Below are surface energy, minimum direct gap and electron affinity of 14 films that contain gallium, calculated with LDA using SIESTA.

```
crystal           crystal structure   film  surface energy (J/m²)  minimum direct gap (eV)  electron affinity (eV)
GaSb(110)               zinc blende  8.6 Å                  0.665                      1.0                   4.054
GaCuSe2(110)                  I-42d  4.0 Å                  0.527                      2.0                   3.748
GaAlN2(11-20)                  P3m1  7.8 Å                  2.470                      2.3                   3.567
GaAlAs2(010)                     Cm  6.0 Å                  0.850                      1.3                   4.586
GaInTeS(100)                 Pmn2_1  4.1 Å                  0.268                      0.9                   4.746
AlGaInAs3(11-20)               P3m1  6.1 Å                  0.812                      0.6                   4.934
AlGaAsN(11-20)                 P3m1  7.0 Å                  0.254                      1.0                   4.001
AlGaPN(11-20)                  P3m1  3.5 Å                  0.670                      2.5                   3.359
GaInSb2(11-20)                 P3m1  8.9 Å                  0.496                      1.2                   3.883
GaInBiSb(11-20)                 R3m  4.5 Å                  0.426                      1.3                   3.740
GaInSbAs(11-20)                 R3m  8.5 Å                  0.483                      0.9                   4.030
Al2Ga2InP5(100)                Imm2  3.9 Å                  0.856                      1.8                   3.802
Ga3As2P(11-20)                 P3m1  3.9 Å                  0.717                      1.9                   3.779
GaAs(110)               zinc blende  4.0 Å                  0.673                      1.8                   3.794
```

The electron affinity and the minimum direct gap tend to move in opposite directions: larger electron affinity, smaller minimum direct gap. GaAlAs2(010) and AlGaAsN(11-20) go against this: GaAlAs2(010) has the larger electron affinity (4.586 eV vs 4.001 eV), yet its minimum direct gap is larger (1.3 eV vs 1.0 eV).

Mean electron affinity: 3.642 eV for the 3 crystals that contain nitrogen, 4.100 eV for the others. AlGaInAs3(11-20) has the largest electron affinity (4.934 eV), AlGaPN(11-20) the smallest (3.359 eV).